Values of mean nearest-neighbour distance and ionisation energy are given for 15 films that contain arsenic. All were obtained from r2SCAN calculations performed with the unnamed plane-wave code.

```
crystal           crystal structure    film  mean nearest-neighbour distance (Å)  ionisation energy (eV)
Mg2As2O7(110)                  C2/m  10.4 Å                               1.7422                    8.04
Mn2As2O7(110)                  C2/m   5.2 Å                               1.7557                    6.36
Al2In3As5(11-20)                R3m   4.2 Å                               2.4911                    5.57
In5AsP4(11-20)                  R3m   4.2 Å                               2.5003                    5.55
In4AsP3(11-20)                 P3m1   8.4 Å                               2.5331                    5.53
KAg2AsO4(100)                 I-42m   8.8 Å                               1.9659                    5.52
GaAlAs2(11-20)                 P3m1  12.0 Å                               2.4290                    5.46
GaInAsP(010)                     Cm   8.2 Å                               2.4185                    5.42
Ga2InAsP2(010)                 Imm2  18.0 Å                               2.4034                    5.24
In3AsP2(010)                   Imm2  18.9 Å                               2.5590                    5.24
Ga5AsP3N(100)                  Imm2   3.8 Å                               2.1758                    5.22
BiAsSe(110)                    Pnma   8.7 Å                               2.6180                    4.88
Al3InBAs5(11-20)                R3m   5.9 Å                               2.3176                    4.84
AlGaAsN(11-20)                 P3m1   8.8 Å                               2.0233                    4.77
AlInBAs3(100)                  Imm2   7.6 Å                               2.2998                    4.60
```

Mg2As2O7(110) has the highest ionisation energy in the table, 8.04 eV. The lowest value, 4.60 eV, belongs to AlInBAs3(100). For these crystals, the ionisation energy and the mean nearest-neighbour distance appear unrelated.